# Mean nearest-neighbour distance, surface energy and band gap: films that contain lead

Below are 20 films that contain lead, each with its mean nearest-neighbour distance, surface energy and band gap as calculated with PBE in Quantum ESPRESSO.

| crystal | crystal structure | film | mean nearest-neighbour distance (Å) | surface energy (J/m²) | band gap (eV) |
|---|---|---|---|---|---|
| Zr2SiPb(100) | Pmn2_1 | 4.0 Å | 2.772 | 1.16 | 0.00 |
| Sc2Pb(10-10) | P6_3/mmc | 17.8 Å | 3.008 | 0.99 | 0.00 |
| BaSn2PbO6(100) | I-42m | 11.7 Å | 2.166 | 0.94 | 0.87 |
| CdRh2Pb3(110) | Fmm2 | 7.5 Å | 2.775 | 0.74 | 0.00 |
| CaMn2Pb2(100) | I4/mmm | 9.0 Å | 2.912 | 0.68 | 0.00 |
| PtPb(10-10) | NiAs type | 15.2 Å | 2.809 | 0.59 | 0.00 |
| PbS(110) | rock salt | 6.4 Å | 2.919 | 0.58 | 0.00 |
| GePb(110) | zinc blende | 11.4 Å | 2.781 | 0.50 | 0.00 |
| Mg2Pb(111) | antifluorite | 4.0 Å | 2.945 | 0.46 | 0.00 |
| WPb2(0001) | P6_222 | 5.1 Å | 2.759 | 0.36 | 0.00 |
| Pb6SeS5(110) | P2/m | 11.1 Å | 2.785 | 0.36 | 0.87 |
| SnPbO2(110) | Imma | 7.9 Å | 2.190 | 0.35 | 1.42 |
| SrPbF4(11-20) | R-3m | 8.4 Å | 2.406 | 0.35 | 4.93 |
| SnPbBi2(11-20) | P3m1 | 10.1 Å | 3.116 | 0.29 | 0.00 |
| SnPb4Se5(100) | I4/mmm | 8.8 Å | 2.869 | 0.24 | 0.89 |
| Pb3Se2S(11-20) | P-3m1 | 4.3 Å | 2.790 | 0.18 | 1.64 |
| Pb5TeS4(11-20) | R-3m | 4.3 Å | 2.761 | 0.16 | 1.67 |
| PbTe(001) | rock salt | 6.6 Å | 3.032 | 0.11 | 1.24 |
| CsPbBr3(100) | I4/mcm | 12.5 Å | 3.095 | 0.11 | 2.33 |
| Cs2PbCl6(111) | Fm-3m | 12.5 Å | 2.830 | 0.05 | 1.53 |

Crystals with a larger band gap mostly have a lower surface energy. BaSn2PbO6(100) and Mg2Pb(111) go against this. BaSn2PbO6(100) has the larger band gap, 0.87 eV to 0.00 eV, while its surface energy of 0.94 J/m² is higher than the 0.46 J/m² of Mg2Pb(111). The surface energy ranges from 0.05 J/m² for Cs2PbCl6(111) up to 1.16 J/m² for Zr2SiPb(100).